**Calculated formation energy, band gap and volume per atom for a set of crystals that contain zinc**

The table lists formation energy, band gap and volume per atom for 7 crystals that contain zinc, calculated at the WC level with GPAW 26.7.0.

| crystal | structure | formation energy (eV/atom) | band gap (eV) | volume per atom (Å³) |
|---|---|---|---|---|
| ZnSnO3 | R-3 | −1.5876 | 1.472 | 11.368 |
| MgZn3S4 | P-43m | −0.9708 | 2.263 | 20.020 |
| LiZn2Rh | Heusler | −0.3894 | 0.000 | 13.230 |
| Mg2ZnCdSeS3 | Amm2 | −1.0112 | 1.494 | 22.989 |
| BaSrZnWO6 | F-43m | −2.5157 | 2.915 | 12.870 |
| NaZnN | half-Heusler | 0.2346 | 0.000 | 12.236 |
| MgZnO2 | R3m | −2.0553 | 1.609 | 11.841 |

A larger band gap tends to go with a lower formation energy. The trend does not hold for MgZn3S4 and ZnSnO3: with a larger band gap (2.263 eV against 1.472 eV), MgZn3S4 has a higher formation energy (−0.9708 eV/atom against −1.5876 eV/atom).